Listed below are 16 crystals of space group Amm2 together with their density, mean nearest-neighbour distance, density of states near the Fermi level and net spin moment per atom. These quantities were computed with PBEsol, and the calculations were run in VASP.

| crystal | density (g/cm³) | mean nearest-neighbour distance (Å) | DOS within 0.2 eV of the Fermi level (states/eV per atom) | net moment per atom (μB) |
|---|---|---|---|---|
| ZrCo2SnH6 | 6.564 | 1.7186 | 0.49 | 0.046 |
| MnWB2 | 11.630 | 2.0285 | 0.45 | 0.469 |
| RuPbTeO3 | 8.037 | 2.1311 | 0.55 | 0.144 |
| CoNiSi | 7.404 | 2.2611 | 0.88 | 0.159 |
| CoPt5Si2Ge | 15.182 | 2.3740 | 0.53 | 0.022 |
| FeCo | 8.755 | 2.4040 | 0.94 | 2.136 |
| Co3Ni2Rh | 9.964 | 2.4743 | 0.92 | 1.214 |
| ZrMnNi2 | 7.745 | 2.4771 | 0.78 | 0.932 |
| Co4NiPd3 | 10.503 | 2.4908 | 1.03 | 1.088 |
| Fe3Ni2Re3 | 14.610 | 2.5067 | 0.90 | 0.435 |
| Fe3Pd2Re3 | 14.874 | 2.5262 | 0.85 | 0.470 |
| Co5AuSn2 | 11.355 | 2.5265 | 1.35 | 0.581 |
| Fe3Pt2Re3 | 17.575 | 2.5304 | 0.81 | 0.420 |
| MnFe2Ni2Pd3 | 9.823 | 2.5452 | 0.95 | 1.488 |
| Co3Ir3W2 | 17.957 | 2.5639 | 0.70 | 0.150 |
| Cr2TeSe | 6.676 | 2.6306 | 0.68 | 0.000 |

As a rule, though with some deviations, the crystals whose density of states near the Fermi level is higher are also those whose net spin moment per atom is larger. Fe3Ni2Re3 and ZrMnNi2 do not follow the tendency. The density of states near the Fermi level is 0.90 states/eV per atom for Fe3Ni2Re3 and 0.78 states/eV per atom for ZrMnNi2, so higher for Fe3Ni2Re3, while the net spin moment per atom of Fe3Ni2Re3 (0.435 μB) is smaller than that of ZrMnNi2 (0.932 μB).

Among the crystals in the table, 5 contain iron. Their mean net spin moment per atom is 0.990 μB, compared with 0.437 μB for the remainder. The largest net spin moment per atom in the table belongs to FeCo, with 2.136 μB. The smallest net spin moment per atom is that of Cr2TeSe, with 0.000 μB. In the series Fe3Ni2Re3 0.435 μB, Fe3Pd2Re3 0.470 μB, Fe3Pt2Re3 0.420 μB, a single element is replaced by the next one down its group of the periodic table, but the net spin moment per atom neither rises nor falls consistently.